## Results for point defects in crystals that contain oxygen: defect formation energy and maximum atomic spin moment

The table below lists the defect formation energy and maximum atomic spin moment I have calculated so far for 8 point defects in crystals that contain oxygen, using PBEsol in CP2K.

| crystal | crystal structure | defect | defect formation energy (eV) | max. spin moment of an atom (μB) |
|---|---|---|---|---|
| NaRhO2 | R-3m | Rh-on-Na antisite, −3% biaxial strain in the (0001) plane, cell of 28 atoms | 5.102 | 1.5 |
| HfO2 | P4_2/nmc | Hf vacancy, cell of 47 atoms | 5.857 | 0.7 |
| LaOF | P4/nmm | La interstitial, cell of 25 atoms | 5.258 | 0.6 |
| BSbO4 | I-4 | Li interstitial, cell of 25 atoms | -2.966 | 0.4 |
| PdN2O6 | – | N vacancy, sheet, cell of 35 atoms | 2.136 | 0.3 |
| Mg5CdO6 | C2/m | Mg vacancy (site 2 of 3), cell of 23 atoms | 7.606 | 0.3 |
| Li2NbSbO6 | R-3 | Li vacancy, cell of 39 atoms | 5.163 | 0.1 |
| K2TaNbO6 | P4/mmm | O vacancy (next to 2 Nb), cell of 29 atoms | 5.352 | 0.0 |

Of the crystals in the table, the Mg vacancy in Mg5CdO6 has the highest defect formation energy (7.606 eV) and the Li interstitial in BSbO4 the lowest defect formation energy (-2.966 eV). Knowing the maximum atomic spin moment of a crystal here tells me little about its defect formation energy.

For the defects, which are neutral, I give energies for atoms exchanged with the pure elements.